# Crystals that contain tin, longitudinal speed of sound, shear modulus and Debye temperature

Below are 13 crystals that contain tin with their longitudinal speed of sound, shear modulus and Debye temperature. All values were calculated in SIESTA at the optB88-vdW level.

| crystal | longitudinal speed of sound (km/s) | shear modulus (GPa) | elastic Debye temperature (K) |
|---|---|---|---|
| Mg4SiSnO8 (F-43m) | 7.9 | 80.00 | 663.52 |
| ZrSnS4 (Imma) | 4.3 | 24.28 | 286.12 |
| Rb2Sn2O5 (P4/mmm) | 4.7 | 31.08 | 314.11 |
| Cd2SnPbP4 (I-4) | 4.0 | 23.59 | 237.15 |
| SnO2 (Pbcn) | 6.1 | 67.15 | 455.71 |
| Sn4Se3S (Pm-3m) | 4.1 | 29.42 | 251.80 |
| NiSn (CsCl type) | 3.9 | 11.19 | 149.08 |
| CdSnP2 (I-42d) | 4.5 | 27.28 | 271.90 |
| Pt3Sn (Cu3Au type) | 4.0 | 58.39 | 240.42 |
| Mg2Sn (antifluorite) | 4.8 | 29.49 | 320.42 |
| Ca3SnO (Pm-3m) | 5.7 | 49.31 | 419.67 |
| TiCo2Sn (Heusler) | 5.7 | 73.62 | 408.98 |
| Sr3SnO (Pm-3m) | 4.6 | 39.43 | 311.05 |

In crystals whose Debye temperature is higher, the longitudinal speed of sound is mostly higher. ZrSnS4 goes against this: its Debye temperature is higher than that of CdSnP2 (286.12 K against 271.90 K), yet its longitudinal speed of sound of 4.3 km/s is lower than the 4.5 km/s of CdSnP2. The 5 crystals that contain oxygen have a mean Debye temperature of 432.81 K, the others one of 270.73 K. Range of Debye temperature: from 149.08 K for NiSn up to 663.52 K for Mg4SiSnO8.